Calculated Debye temperature, density and volume per atom of crystals that contain silicon

For 8 crystals that contain silicon, the Debye temperature, density and volume per atom below were calculated with SevenNet-0 in SevenNet.

```
crystal              elastic Debye temperature (K)  density (g/cm³)  volume per atom (Å³)
Si3Ge (P-4m2)                                436.0             3.08                  21.1
ZnSiO3 (Ibam)                                411.7             3.25                  14.4
Mg4SiGeSn2N8 (P1)                            561.3             4.41                  12.9
ZrSiC2 (P6_3mc)                              524.7             4.52                  13.2
SiGe2SnO8 (P2)                               646.4             5.95                   9.8
Ti2TaPd3Si3 (Amm2)                           294.0             8.33                  15.1
NbW4MoSi8Ge4 (Amm2)                          343.9             9.14                  14.5
NiPtSiGe (Pm)                                250.0            10.13                  14.5
```

Of these, SiGe2SnO8 has the highest Debye temperature (646.4 K) and NiPtSiGe the lowest Debye temperature (250.0 K). Crystals with a larger volume per atom mostly have a lower Debye temperature. Compare Si3Ge and NiPtSiGe: Si3Ge has the larger volume per atom (21.1 Å³, 14.5 Å³), but the higher Debye temperature (436.0 K, 250.0 K). The volume per atom of ZnSiO3, 14.4 Å³, is close to that of NiPtSiGe, 14.5 Å³. The Debye temperature is not: 411.7 K for ZnSiO3, 250.0 K for NiPtSiGe.